## Films that contain germanium: surface energy, mean nearest-neighbour distance and ionisation energy

The following table contains calculated values of the surface energy, mean nearest-neighbour distance and ionisation energy for 14 films that contain germanium. The calculations were carried out in Quantum ESPRESSO with PBEsol.

\begin{tabular}{lrrrrr}
\hline
crystal & crystal structure & film & surface energy (J/m²) & mean nearest-neighbour distance (Å) & ionisation energy (eV) \\
\hline
Ag2GeS3(010) & Cmc2\_1 & 6.9 Å & 0.24 & 2.27 & 5.707 \\
Sc2GeTe2Se2(010) & Imm2 & 5.7 Å & 0.26 & 2.65 & 5.007 \\
TiGeO4(100) & Imm2 & 3.7 Å & 0.39 & 1.77 & 8.106 \\
Li2GeO3(100) & Cmc2\_1 & 9.6 Å & 0.59 & 1.80 & 6.228 \\
Si5Ge4C(11-20) & R3m & 3.8 Å & 0.74 & 2.19 & 5.076 \\
Mg2Ge3O8(100) & C2/m & 14.6 Å & 0.85 & 1.89 & 5.503 \\
SiGePbC(11-20) & R3m & 3.8 Å & 0.87 & 2.04 & 4.841 \\
Zn2GeO4(110) & I-42d & 7.6 Å & 0.92 & 1.81 & 7.484 \\
GeO2(100) & rutile & 13.3 Å & 1.06 & 1.86 & 8.343 \\
Si2GeC(010) & Cm & 6.8 Å & 1.20 & 1.97 & 5.029 \\
TiPtGe2(100) & Pmn2\_1 & 3.7 Å & 1.43 & 2.47 & 4.262 \\
Ge2N2O(010) & Cmc2\_1 & 11.6 Å & 1.61 & 1.78 & 6.664 \\
ZnGeN2(100) & Pna2\_1 & 13.6 Å & 1.76 & 1.86 & 5.526 \\
Ge3N4(0001) & P6\_3/m & 6.2 Å & 2.08 & 1.78 & 6.272 \\
\hline
\end{tabular}

Sc2GeTe2Se2(010) is found to have the largest mean nearest-neighbour distance in the table (2.65 Å), while TiGeO4(100) has the smallest (1.77 Å). For most entries, a higher ionisation energy is accompanied by a smaller mean nearest-neighbour distance. This does not hold for GeO2(100) and Ge3N4(0001). The ionisation energy of GeO2(100) is higher (8.343 eV against 6.272 eV), but its mean nearest-neighbour distance is larger (1.86 Å against 1.78 Å). Sc2GeTe2Se2(010) and Si2GeC(010) have nearly the same ionisation energy (5.007 eV and 5.029 eV), but clearly different values of the mean nearest-neighbour distance (2.65 Å and 1.97 Å).